Shortest interatomic distance, density and volume per atom of crystals with the diamond structure

For 9 crystals with the diamond structure, shortest interatomic distance, density and volume per atom were computed using PBE in the unnamed plane-wave code, and the results are collected below.

| crystal | shortest distance (Å) | density (g/cm³) | volume per atom (Å³) |
|---|---|---|---|
| Na | 3.28 | 0.73 | 52.1 |
| Mg | 2.98 | 1.00 | 40.5 |
| Si | 2.37 | 2.28 | 20.5 |
| Ge | 2.50 | 5.04 | 23.9 |
| Sn | 2.88 | 5.35 | 36.9 |
| Ni | 2.21 | 5.88 | 16.6 |
| Rh | 2.39 | 8.16 | 21.0 |
| Hf | 2.83 | 8.46 | 35.1 |
| Ir | 2.41 | 14.80 | 21.6 |

Between Ni (16.6 Å³) and Na (52.1 Å³) lies the whole spread of volume per atom in this table. Every crystal holds the same place in the shortest interatomic distance ranking as in the volume per atom ranking.